All entries in the table come from MACE-MPA-0 calculations in MACE 0.3.16 and give the longitudinal speed of sound, Poisson's ratio and transverse speed of sound of 11 crystals that contain tin. These results do not establish that every crystal listed can be made. Some exist only as computed structures.

\begin{tabular}{lrrrr}
\hline
crystal & structure & longitudinal speed of sound (km/s) & Poisson's ratio & transverse speed of sound (km/s) \\
\hline
Fe2SiSn & P-6m2 & 5.50 & 0.275 & 3.063 \\
ZrSnC2 & P3m1 & 5.76 & 0.364 & 2.659 \\
Sn2SeS & R-3m & 3.77 & 0.330 & 1.897 \\
HfSnO3 & cubic perovskite & 5.68 & 0.311 & 2.974 \\
SnSO & Imma & 4.25 & 0.272 & 2.382 \\
AuPd2Sn & P4/mmm & 3.65 & 0.385 & 1.579 \\
HfSi2SnO8 & Pmmm & 7.47 & 0.273 & 4.175 \\
Si3SnO8 & P1 & 4.68 & 0.285 & 2.569 \\
TiSiSnO6 & P1 & 3.61 & 0.239 & 2.115 \\
Cd3Ni2AgPtSn3 & Pm & 3.44 & 0.351 & 1.650 \\
SnPb3Te4 & Pm-3m & 2.97 & 0.273 & 1.659 \\
\hline
\end{tabular}

Across the table, a higher longitudinal speed of sound and a higher transverse speed of sound generally occur together. ZrSnC2 runs against this trend: its longitudinal speed of sound is higher than that of Fe2SiSn (5.76 km/s against 5.50 km/s), yet its transverse speed of sound is lower (2.659 km/s against 3.063 km/s). HfSi2SnO8 has the highest longitudinal speed of sound (7.47 km/s) and SnPb3Te4 the lowest longitudinal speed of sound (2.97 km/s).